The table lists the density of states near the Fermi level, mean nearest-neighbour distance, formation energy and density of 9 crystals of space group P6_3/mmc, calculated with optB88-vdW in VASP.

```
crystal,DOS within 0.2 eV of the Fermi level (states/eV per atom),mean nearest-neighbour distance (Å),formation energy (eV/atom),density (g/cm³)
TaMoN2,0.339,2.192,-0.84,12.03
MgB,0.247,2.067,0.20,2.19
AgB,0.226,2.053,0.42,7.52
TaPd3,0.495,2.750,-0.44,13.36
Ti3Sn,1.097,2.901,-0.29,6.10
TaNi3,0.512,2.527,-0.36,12.04
PdPtSi,0.467,2.531,-0.32,12.25
LiB,0.151,1.935,-0.25,1.36
TaIr3,0.393,2.760,-0.68,20.69
```

Density ranges from 1.36 g/cm³ for LiB to 20.69 g/cm³ for TaIr3. Crystals with a higher density mostly have a lower formation energy.

AgB goes against this: its density is higher than that of LiB (7.52 g/cm³ against 1.36 g/cm³), yet its formation energy is higher (0.42 eV/atom against −0.25 eV/atom). Mean density: 3.69 g/cm³ for the 3 crystals that contain boron, 12.74 g/cm³ for the rest. TaMoN2 (density 12.03 g/cm³) and PdPtSi (density 12.25 g/cm³) are close in density but differ clearly in formation energy, −0.84 eV/atom against −0.32 eV/atom.